Formation energy, maximum atomic spin moment and degree of spin polarisation near the Fermi level of crystals of space group Pmm2

The table below lists the formation energy, maximum atomic spin moment and degree of spin polarisation near the Fermi level of 8 crystals of space group Pmm2, calculated with PBEsol in GPAW.

```
crystal,formation energy (eV/atom),max. spin moment of an atom (μB),degree of spin polarisation (%)
CaMn2CdBi4,0.0216,3.468,2.44
Ti3TaN4,-1.4982,0.368,6.72
MnCoNiPt,-0.0432,3.069,9.91
Mn2FeNi4Pt,-0.0714,3.002,23.12
Mn2CoNi4Pt,-0.0891,2.982,27.26
Co3Ni2Pt3,-0.0552,1.806,62.16
RbTiSeO,-1.5359,0.682,97.06
KVSO,-1.3422,1.708,99.92
```

The formation energy ranges from −1.5359 eV/atom for RbTiSeO to 0.0216 eV/atom for CaMn2CdBi4. In most cases, the crystal with the larger maximum atomic spin moment also has the higher formation energy. Against the tendency, the formation energy of Mn2FeNi4Pt is lower than that of Co3Ni2Pt3 (−0.0714 eV/atom against −0.0552 eV/atom), even though Mn2FeNi4Pt has the larger maximum atomic spin moment (3.002 μB against 1.806 μB). Averaged over the 4 crystals that contain manganese, the formation energy is −0.0455 eV/atom. For the rest it is −1.1079 eV/atom.